# Calculated mean nearest-neighbour distance and density of crystals that contain boron

Listed below are 14 crystals that contain boron with their mean nearest-neighbour distance and density, as computed with PET-OMAD-S in UPET 0.3.1. Values of the mean atomic mass were not calculated but follow from the composition stated in the formula.

```
crystal      structure  mean nearest-neighbour distance (Å)  mean atomic mass (u)  density (g/cm³)
BC2N              Pmm2                                1.544                  12.2              3.5
B2PN             P-4m2                                1.731                  16.7              3.2
ScBN2             P3m1                                1.688                  20.9              3.5
TiB               Cmcm                                2.070                  29.3              4.7
Ti2B             Fd-3m                                2.179                  35.5              4.2
B5Sb2P3            R3m                                2.002                  39.0              4.6
BSbN2            P-4m2                                1.784                  40.1              6.5
Ga3In2BN6         P3m1                                1.881                  44.5              6.2
AlB3As4          P-43m                                2.157                  44.9              4.7
Y3In2BN6          P4mm                                2.001                  49.3              6.3
LaCo2B2         I4/mmm                                2.175                  55.7              7.2
Al2GaInBAs5        R3m                                2.364                  62.4              4.7
Ga2InBAs4           Pm                                2.293                  70.6              5.5
NiW2B2            Immm                                2.084                  89.6             14.6
```

The highest and lowest values of the density are those of NiW2B2 (14.6 g/cm³) and B2PN (3.2 g/cm³). Where the mean atomic mass is higher, the density is mostly higher too. Contrary to this tendency, the density of Al2GaInBAs5 (4.7 g/cm³) is lower than that of BSbN2 (6.5 g/cm³), even though the mean atomic mass of Al2GaInBAs5 (62.4 u) is higher than that of BSbN2 (40.1 u). For Al2GaInBAs5, the heavier atoms are more than offset by a larger volume per atom, 21.990 Å³ compared with 10.314 Å³ for BSbN2, and Al2GaInBAs5 is consequently less dense than BSbN2.